# Density and volume per atom of crystals that contain caesium: Calculated Values

For 7 crystals that contain caesium, the density and volume per atom were calculated with revPBE using VASP, and the table gives the results. Of the quantities shown, the mean atomic mass is the one set by the formula alone.

```
crystal                     density (g/cm³)  mean atomic mass (u)  volume per atom (Å³)
Cs2AgBiBr6 (Fm-3m)                        4                   106                 40.32
CsSnI3 (cubic perovskite)                 4                   126                 52.13
CsCaF3 (cubic perovskite)                 4                    46                 20.28
CsMg3 (Pmm2)                              2                    51                 39.83
CsSe2N (R-3m)                             5                    76                 25.31
CsSnI3 (R3m)                              4                   126                 59.51
CsPbCl3 (cubic perovskite)                4                    89                 39.63
```

The volume per atom ranges from 20.28 Å³ for CsCaF3 to 59.51 Å³ for CsSnI3 (R3m). In most pairs, the crystal with the higher mean atomic mass also has the larger volume per atom. CsSe2N and CsMg3 run against this tendency: CsSe2N has the higher mean atomic mass (76 u against 51 u), yet its volume per atom is smaller, 25.31 Å³ against 39.83 Å³.

Slightly large volumes are usual with revPBE, and the densities are correspondingly slightly too low.